In the table, 15 elemental crystals appear with their elastic constant C44, transverse speed of sound, bulk modulus and volume per atom. Each value was calculated with SevenNet-0 in SevenNet.

| crystal | structure | C44 (GPa) | transverse speed of sound (km/s) | bulk modulus (GPa) | volume per atom (Å³) |
|---|---|---|---|---|---|
| Ta | bcc | 6.44 | 0.8 | 198.06 | 18.30 |
| K | bcc | 7.58 | 1.7 | 2.07 | 75.75 |
| Ge | diamond | 10.39 | 1.5 | 43.13 | 23.77 |
| Sb | bcc | 12.77 | 1.0 | 49.76 | 27.09 |
| Sn | diamond | 13.43 | 1.5 | 36.75 | 36.64 |
| Ag | fcc | 21.49 | 1.3 | 91.01 | 18.09 |
| Al | P6_3/mmc | 21.96 | 2.9 | 79.06 | 16.46 |
| W | bcc | 22.75 | 1.3 | 300.40 | 16.23 |
| Al | fcc | 23.96 | 2.9 | 80.69 | 16.46 |
| Si | diamond | 57.89 | 4.7 | 98.07 | 20.38 |
| Ni | hcp | 70.11 | 3.1 | 215.82 | 10.79 |
| Co | fcc | 78.41 | 2.5 | 122.47 | 10.93 |
| Ir | fcc | 86.84 | 1.7 | 316.81 | 14.58 |
| Fe | bcc | 110.10 | 2.6 | 95.73 | 11.52 |
| Ni | fcc | 116.90 | 3.0 | 225.27 | 10.76 |

As a rule, though not without exceptions, the crystals with the higher elastic constant C44 were those with the smaller volume per atom. Comparing Sn with Ta gave a counterexample. The elastic constant C44 of Sn, 13.43 GPa, was higher than that of Ta, 6.44 GPa, whereas its volume per atom, 36.64 Å³, was larger than the 18.30 Å³ found for Ta. The volume per atom was largest for K and smallest for Ni (fcc), with values of 75.75 Å³ and 10.76 Å³.